Computed mean nearest-neighbour distance and Debye temperature of selected crystals of space group P6_3/mmc

The mean nearest-neighbour distance and Debye temperature of 18 crystals of space group P6_3/mmc were obtained from MACE-MPA-0 calculations performed with MACE and are collected in the table.

```
crystal    mean nearest-neighbour distance (Å)  elastic Debye temperature (K)
Cs3CuO                                    3.07                         122.38
BaLiPdH3                                  2.04                         246.59
Zn2AlInO5                                 1.98                         448.08
Zn4AlGaO7                                 1.97                         455.88
WB2                                       1.94                         617.47
CrBeN2                                    1.92                         759.25
In2Cu2O5                                  2.03                         291.15
Cr2AlB                                    2.17                         685.05
PaPt3                                     2.87                         231.38
NbPt3                                     2.82                         314.95
Mn3Si                                     2.47                         315.07
LiAuGe                                    2.70                         209.64
C                                         1.55                        2021.24
Ti2In                                     2.78                         380.10
RbF                                       2.74                         142.20
In2CuSn3                                  2.87                         143.56
Mn2W                                      2.46                         378.79
Ta4Al3C6                                  2.09                         566.87
```

Where the Debye temperature is higher, the mean nearest-neighbour distance is mostly smaller. A departure from this tendency is seen for Ti2In and BaLiPdH3. Although the Debye temperature of Ti2In (380.10 K) is higher than that of BaLiPdH3 (246.59 K), its mean nearest-neighbour distance is larger, at 2.78 Å against 2.04 Å. The extremes of the Debye temperature are given by C with 2021.24 K at the upper end and by Cs3CuO with 122.38 K at the lower end.